I calculated the longitudinal speed of sound, volume per atom and Poisson's ratio for 8 crystals of two elements with SevenNet-0+D3(BJ), using SevenNet 0.13.0, and list the results below. The mean atomic mass needs no calculation. I derived it from the formula of each crystal.

| crystal | longitudinal speed of sound (km/s) | mean atomic mass (u) | volume per atom (Å³) | Poisson's ratio |
|---|---|---|---|---|
| TiO2 (I4_1/amd) | 8.035 | 27 | 11.52 | 0.376 |
| ZnO (rock salt) | 6.114 | 41 | 9.95 | 0.382 |
| ZnO (P4_2/mnm) | 5.575 | 41 | 12.70 | 0.397 |
| Sn3N4 (P6_3/m) | 5.066 | 59 | 17.03 | 0.383 |
| KCl (rock salt) | 4.267 | 37 | 30.78 | 0.270 |
| ZnSe (zinc blende) | 4.252 | 72 | 22.74 | 0.346 |
| ZnSe (wurtzite) | 4.224 | 72 | 22.78 | 0.343 |
| HgS (zinc blende) | 2.907 | 116 | 26.02 | 0.434 |

- Where the mean atomic mass is higher, the longitudinal speed of sound tends to be lower.
- ZnO (rock salt) goes against this. Its mean atomic mass is higher than that of KCl (41 u against 37 u), yet its longitudinal speed of sound is higher (6.114 km/s against 4.267 km/s).
- The longitudinal speed of sound is highest for TiO2 and lowest for HgS.